The table lists the elastic constant C44, mean nearest-neighbour distance, bulk modulus and birefringence of 11 crystals that contain magnesium, calculated with PBEsol in VASP.

| crystal | structure | C44 (GPa) | mean nearest-neighbour distance (Å) | bulk modulus (GPa) | birefringence, extraordinary less ordinary index |
|---|---|---|---|---|---|
| MgGeO3 | R-3c | 46 | 1.7912 | 106.2 | -0.064 |
| Mg3SeO6 | R-3 | 85 | 1.8780 | 141.1 | -0.027 |
| MgH2 | rutile | 37 | 1.9245 | 52.2 | 0.009 |
| MgTiZnSnO6 | R3 | 46 | 1.9574 | 156.6 | -0.214 |
| MgO | wurtzite | 62 | 1.9742 | 113.6 | 0.032 |
| MgAl2Se4 | I-42m | 20 | 2.4368 | 38.7 | -0.088 |
| MgCdS2 | I-42d | 26 | 2.4636 | 59.7 | 0.002 |
| MgAl2Se4 | spinel | 44 | 2.5466 | 67.8 | 0.000 |
| MgScS2I | I-4m2 | 14 | 2.5481 | 52.8 | -0.115 |
| MgZnAl4Te8 | F-43m | 32 | 2.7243 | 52.2 | 0.000 |
| MgTe | zinc blende | 16 | 2.7889 | 36.5 | 0.000 |

The bulk modulus mostly increases along with the elastic constant C44, with some exceptions. MgH2 is an exception to this: its elastic constant C44 is higher than that of MgCdS2 (37 GPa against 26 GPa), yet its bulk modulus is lower (52.2 GPa against 59.7 GPa). At 156.6 GPa, the bulk modulus of MgTiZnSnO6 is the highest in the set. The bulk modulus of MgTe, 36.5 GPa, is the lowest. Of the crystals listed, 4 contain oxygen. Their mean bulk modulus is 129.4 GPa, while the others average 51.4 GPa.